Table of density and shear modulus for crystals that contain hafnium

For 16 crystals that contain hafnium, the table gives the density and shear modulus as calculated with PET-OMat-S in UPET 0.3.1.

```
crystal,density (g/cm³),shear modulus (GPa)
ZrHfTiAlN (Amm2),7.4,85.5
HfTiGa4 (Pmmm),8.2,47.5
HfCoIr2Si4 (Pm),10.4,69.3
HfGeN2 (C2/m),9.0,70.6
HfWMo2N4 (P2/m),12.0,191.9
Zr2Hf3TiN6 (P2/m),10.2,135.3
Zr3HfCu2 (P2/m),8.3,43.9
HfVO4 (I4_1md),7.0,98.0
Hf3VO8 (C2/m),8.2,101.7
HfV2IrO8 (C2/m),7.5,95.6
BaHfAs2 (R-3m),7.2,37.5
HfBe12 (I4/mmm),4.1,130.2
HfTiCuBi3 (Pmm2),11.1,34.3
HfTiPb2N4 (Pmc2_1),8.4,33.2
Zr3Hf3AlSn (R-3),9.2,44.5
HfNiF6 (Fm-3m),4.5,37.2
```

Of all entries, HfWMo2N4 shows the highest density (12.0 g/cm³), while HfBe12 shows the lowest density (4.1 g/cm³). Knowing the density of a crystal in this table tells us little about its shear modulus. With a density of 10.4 g/cm³ for HfCoIr2Si4 and 10.2 g/cm³ for Zr2Hf3TiN6, the two are close. Their shear modulus is not: 69.3 GPa and 135.3 GPa.